# Calculated change in volume per atom and distance to the site's neighbours of point defects in crystals that contain selenium

The table lists the change in volume per atom and distance to the site's neighbours of 11 point defects in crystals that contain selenium, calculated with LDA in VASP.

| crystal | crystal structure | defect | change in volume (%) | mean distance to neighbours (Å) |
|---|---|---|---|---|
| Sn4Se3S5 | R3m | 10% Br | 1.16 | 2.86 |
| LaY3Se4 | Pm-3m | 12.5% Sr | 0.12 | 2.86 |
| Cd2TeSe | P-4m2 | 25% Sb | -0.49 | 2.72 |
| GaCuSe2 | I-42d | Pb-doped, +0.75% biaxial strain in the (001) plane, cell of 32 atoms | 3.35 | 2.85 |
| Ge2SeS | R3m | 12.5% Cu | -2.05 | 2.75 |
| WSeS | P-3m1 | 25% P | -2.79 | 2.42 |
| In2Pd8Se | P4/mmm | 25% Sn | 0.16 | 2.79 |
| MgZnSe2 | R3m | P-doped, cell of 28 atoms | -0.47 | 2.41 |
| Mg3SeS2 | P-3m1 | Te-doped, cell of 24 atoms | 2.54 | 2.76 |
| Cd3HgTe2Se2 | Pmm2 | 12.5% As, −1% biaxial strain in the (001) plane | -0.99 | 2.55 |
| PdSe2 | Pa-3 | 12.5% As | -0.47 | 2.49 |

The largest change in volume per atom in the table belongs to Pb-doped GaCuSe2, at 3.35 %, and the smallest change in volume per atom to WSeS with 25% P, at -2.79 %. The distance to the site's neighbours mostly increases with the change in volume per atom, so a larger change in volume per atom usually means a larger distance to the site's neighbours. P-doped MgZnSe2 and Ge2SeS with 12.5% Cu run against this tendency. P-doped MgZnSe2 has the larger change in volume per atom of the two (-0.47 % against -2.05 %), yet its distance to the site's neighbours is smaller (2.41 Å against 2.75 Å). The same kind of deviation occurs for Te-doped Mg3SeS2 and LaY3Se4 with 12.5% Sr. Te-doped Mg3SeS2 shows the larger change in volume per atom of the two, 2.54 % compared with 0.12 %. Its distance to the site's neighbours is still smaller than that of LaY3Se4 with 12.5% Sr, 2.76 Å compared with 2.86 Å.